### Calculated substitution energy and change in volume per atom of antimony-doped crystals

For 8 antimony-doped crystals, the following table gives the substitution energy and change in volume per atom as calculated with PBEsol in VASP 6.6.1.

| crystal | crystal structure | defect | substitution energy (eV) | change in volume (%) |
|---|---|---|---|---|
| W2MoN3 | P-6m2 | Sb-doped, cell of 24 atoms | 0.79 | 8.587 |
| LiFeP | P4/nmm | Sb-doped, cell of 24 atoms | 1.75 | 3.629 |
| Mg3AsP | Pmm2 | Sb-doped, cell of 30 atoms | 3.00 | 2.180 |
| MgCdSn2P4 | I-4 | Sb-doped, cell of 32 atoms | 2.29 | 2.148 |
| Zn2TeSe | R3m | Sb-doped, cell of 28 atoms | 2.02 | 1.242 |
| Si7Ge | P-43m | Sb-doped, cell of 32 atoms | 0.90 | 1.123 |
| Hf2MoSiC4 | P3m1 | Sb-doped, cell of 32 atoms | 3.66 | 0.140 |
| InCo3SnS2 | R-3m | Sb-doped, cell of 28 atoms | 0.35 | -0.226 |

In this table, the change in volume per atom does not follow the substitution energy in any clear way. The substitution energy ranges from 0.35 eV for Sb-doped InCo3SnS2 to 3.66 eV for Sb-doped Hf2MoSiC4. The energies given are for neutral defects whose atoms are exchanged with the pure elements.